The values in the table below are the degree of spin polarisation near the Fermi level and maximum atomic spin moment of 8 crystals that contain sulfur, calculated with PBEsol using VASP 6.6.1. The crystal structures themselves had been relaxed beforehand with PBE. The mean atomic mass in the table is not a result of the calculations but follows directly from the formula.

```
crystal,structure,degree of spin polarisation (%),mean atomic mass (u),max. spin moment of an atom (μB)
CeAsS,P4/nmm,80.97,82.37,0.6
Ba2CuS3,P-6,33.76,72.40,0.3
NaCrWS4,P2/m,37.14,55.30,2.4
V2SeS,P-6m2,25.57,53.23,1.7
SrFeS2N,P4/mmm,55.33,44.32,1.5
NaNbCrS4,P2/m,59.80,42.30,2.5
Cr3S4,C2/m,12.46,40.60,3.1
NaLiMn2S4,Pm,99.98,33.51,3.7
```

NaLiMn2S4 comes out with the largest maximum atomic spin moment in the table (3.7 μB), and Ba2CuS3 with the smallest maximum atomic spin moment (0.3 μB). The maximum atomic spin moment tends to move opposite to the mean atomic mass, in the sense that crystals whose mean atomic mass is higher mostly have a smaller maximum atomic spin moment.

An example that does not follow the pattern is NaCrWS4, whose mean atomic mass of 55.30 u exceeds the 44.32 u of SrFeS2N, while the maximum atomic spin moment of NaCrWS4 (2.4 μB) is larger than that of SrFeS2N (1.5 μB). Averaged over the 3 crystals that contain sodium, the maximum atomic spin moment is 2.9 μB, compared with 1.4 μB for the rest.